For 7 crystals that contain oxygen, the density and volume per atom were calculated with BLYP+D3(BJ) using the unnamed code, and the values are given below. It should be kept in mind that the mean atomic mass is given by the formula alone.

```json
[
  {"crystal": "SnO", "structure": "P4/nmm", "mean atomic mass (u)": 67.35, "density (g/cm³)": 6.20, "volume per atom (Å³)": 18.0},
  {"crystal": "CuO", "structure": "Cccm", "mean atomic mass (u)": 39.77, "density (g/cm³)": 6.01, "volume per atom (Å³)": 11.0},
  {"crystal": "ZrO2", "structure": "P4_2/nmc", "mean atomic mass (u)": 41.07, "density (g/cm³)": 5.99, "volume per atom (Å³)": 11.4},
  {"crystal": "BaO2", "structure": "I4/mmm", "mean atomic mass (u)": 56.44, "density (g/cm³)": 5.58, "volume per atom (Å³)": 16.8},
  {"crystal": "Sr3SnO", "structure": "Pm-3m", "mean atomic mass (u)": 79.51, "density (g/cm³)": 5.02, "volume per atom (Å³)": 26.3},
  {"crystal": "SrO", "structure": "P6_3/mmc", "mean atomic mass (u)": 51.81, "density (g/cm³)": 4.26, "volume per atom (Å³)": 20.2},
  {"crystal": "MgO", "structure": "P6_3/mmc", "mean atomic mass (u)": 20.15, "density (g/cm³)": 3.09, "volume per atom (Å³)": 10.8}
]
```

Where the volume per atom is larger, the mean atomic mass is mostly higher too. Against the trend, a larger volume per atom is found for SrO than for SnO (20.2 Å³ and 18.0 Å³), whereas the mean atomic mass of SrO is lower: 51.81 u, compared with 67.35 u. The smallest volume per atom was calculated for MgO and the largest for Sr3SnO, with values of 10.8 Å³ and 26.3 Å³ respectively.